### Table of minimum direct gaps: crystals of space group R3m that contain phosphorus

For 7 crystals of space group R3m that contain phosphorus, the minimum direct gaps below were computed with PBEsol using Quantum ESPRESSO. No calculation is needed for the mean atomic mass: the formula gives it.

| crystal | mean atomic mass (u) | minimum direct gap (eV) |
|---|---|---|
| Ga3In4AsP6 | 66.37 | 0.20 |
| Al4In3As4P3 | 60.36 | 0.77 |
| Ga3InP4 | 55.99 | 1.01 |
| B5Sb2P3 | 39.05 | 1.37 |
| Al3In2AsP4 | 50.94 | 1.54 |
| Al3GaAsP3 | 39.81 | 1.66 |
| Al7GaP8 | 31.65 | 2.12 |

The minimum direct gap ranges from 0.20 eV for Ga3In4AsP6 to 2.12 eV for Al7GaP8. In most pairs of crystals, the one with the larger minimum direct gap has the lower mean atomic mass. Al3In2AsP4 goes against this: its minimum direct gap is larger than that of B5Sb2P3 (1.54 eV against 1.37 eV), yet its mean atomic mass is higher (50.94 u against 39.05 u). For the 4 crystals that contain indium, the minimum direct gap averages 0.88 eV. For the others it averages 1.72 eV.